### Crystals that contain tellurium compared by density of states near the Fermi level and formation energy

I run PBE+D3(BJ) calculations in GPAW 26.7.0 for 9 crystals that contain tellurium, and the table shows the resulting density of states near the Fermi level and formation energy. No calculation goes into the mean atomic mass. The formula fixes it.

| crystal | DOS within 0.2 eV of the Fermi level (states/eV per atom) | formation energy (eV/atom) | mean atomic mass (u) |
|---|---|---|---|
| Mg2BiTe2 (P6_3/mmc) | 0.8 | -0.2729 | 102.6 |
| Nb3Te4Se2 (P3m1) | 0.7 | -0.5572 | 105.2 |
| BiTe (rock salt) | 0.8 | -0.0769 | 168.3 |
| Fe4Te3S (Amm2) | 0.7 | -0.1501 | 79.8 |
| TiVTe2Se2 (Pm) | 0.5 | -0.7044 | 85.3 |
| TiPTe3 (R-3) | 0.6 | -0.2619 | 92.3 |
| GaSbTe3 (R3m) | 0.3 | -0.1512 | 114.9 |
| ZrHfTiTe6 (R3) | 0.4 | -0.7928 | 120.4 |
| Pt3Te2 (I4/mmm) | 0.4 | -0.0696 | 168.1 |

The mean atomic mass hardly separates BiTe (168.3 u) from Pt3Te2 (168.1 u), while the density of states near the Fermi level does: 0.8 states/eV per atom for BiTe, 0.4 states/eV per atom for Pt3Te2. Here the density of states near the Fermi level and the mean atomic mass seem unrelated, at least in any way the table makes clear.